# Computed mean nearest-neighbour distance and formation energy for a set of crystals of three elements

Calculated values of mean nearest-neighbour distance and formation energy are reported here for 11 crystals of three elements. They were obtained with the unnamed code at the PBEsol level. The mean atomic mass listed in the table is not a calculated quantity but follows directly from the chemical formula.

```
crystal	structure	mean atomic mass (u)	mean nearest-neighbour distance (Å)	formation energy (eV/atom)
GaHO2	Pnma	25.68	1.388	-1.6598
VSiC2	P3m1	25.76	1.896	0.0355
Al4PN3	P3m1	22.62	1.948	-1.0106
ZnCd2O3	Cmc2_1	56.37	2.037	-1.1663
ScGa3C3	P6_3/mmc	41.45	2.081	0.0478
SrSnO3	I4/mcm	50.87	2.159	-2.3129
ZnSiAs2	I-42d	60.83	2.384	-0.1724
NiPd5Sn8	P1	110.03	2.675	-0.4699
GeSb2S4	I-4m2	63.48	2.678	-0.2122
Al4Sb3As	Pm-3m	68.52	2.797	0.0089
Pb2TeSe	C2/m	155.24	3.076	-0.4411
```

The mean atomic mass and the mean nearest-neighbour distance are positively correlated in this set, in that a higher mean atomic mass usually goes together with a larger mean nearest-neighbour distance. GaHO2 and Al4PN3 provide a counterexample. The mean atomic mass of GaHO2 is higher (25.68 u against 22.62 u), but the mean nearest-neighbour distance of GaHO2 is smaller (1.388 Å against 1.948 Å). Across the table, the mean nearest-neighbour distance is largest for Pb2TeSe (3.076 Å) and smallest for GaHO2 (1.388 Å).